Calculations with PBE in Quantum ESPRESSO have given us the gap between filled and empty levels and defect formation energy of 6 point defects in crystals that contain aluminium, which are set out in the table below.

| crystal | crystal structure | defect | gap between filled and empty levels (eV) | defect formation energy (eV) |
|---|---|---|---|---|
| Al2AsP | P3m1 | As-on-P antisite, +1.2% biaxial strain in the (0001) plane, cell of 36 atoms | 1.666 | 0.2 |
| BaSrAl8 | C2/m | Al vacancy (site 3 of 3), cell of 29 atoms | 0.000 | 1.3 |
| Sc2Al3InN6 | Amm2 | N vacancy (site 2 of 6), cell of 23 atoms | 0.000 | 2.2 |
| La2AlFeO6 | R-3 | Al vacancy, cell of 39 atoms | 0.402 | 6.2 |
| AlGa5In2N8 | Pm | Ga interstitial, cell of 33 atoms | 0.000 | 6.4 |
| AlGa4InN6 | P3m1 | Ga vacancy (site 2 of 4), cell of 35 atoms | 0.019 | 6.8 |

On average, the gap between filled and empty levels is 0.006 eV among the 3 crystals that contain indium, compared with 0.689 eV among the rest of the table. Knowing the gap between filled and empty levels of a crystal in this table tells us little about its defect formation energy.

The defect energies are for neutral defects, taking the pure elements as the reservoir for the atoms that are added or removed.